The table below covers 10 point defects in crystals that contain aluminium. For each one it gives the change in volume per atom and distance to the site's neighbours as I computed them with PET-MAD-S 1.6 in UPET.

```
crystal      crystal structure                                                                defect  change in volume (%)  mean distance to neighbours (Å)
AlCuO2                  Pna2_1                                                              12.5% Zn                 0.295                             2.01
ScAlIn2O6                   R3                                            Sn-doped, cell of 40 atoms                 2.438                             2.07
Al2GaAs3                  P3m1                                                                25% Si                −0.465                             2.41
Al2SbP                    P3m1                                                              11.1% Si                 0.606                             2.45
GaAlAs2                   P3m1  Ge-doped, −0.8% biaxial strain in the (0001) plane, cell of 36 atoms                 0.063                             2.46
Al3In3SbAs5                 Cm                                                              11.1% Zn                −0.275                             2.48
Al2Cu                   I4/mcm                                                                25% Cd                 7.629                             2.70
AlRu                 CsCl type                                            Sb-doped, cell of 32 atoms                 2.339                             2.77
TiAl2                     Cmmm                                            Ta-doped, cell of 36 atoms                 0.001                             2.83
Al5Ag2                    R-3m                                                                 5% Cd                 1.356                             2.88
```

The distance to the site's neighbours tells you little about the change in volume per atom in this table. I don't see a consistent pattern. Al5Ag2 with 5% Cd has the largest distance to the site's neighbours in the table at 2.88 Å, and AlCuO2 with 12.5% Zn has the smallest distance to the site's neighbours at 2.01 Å.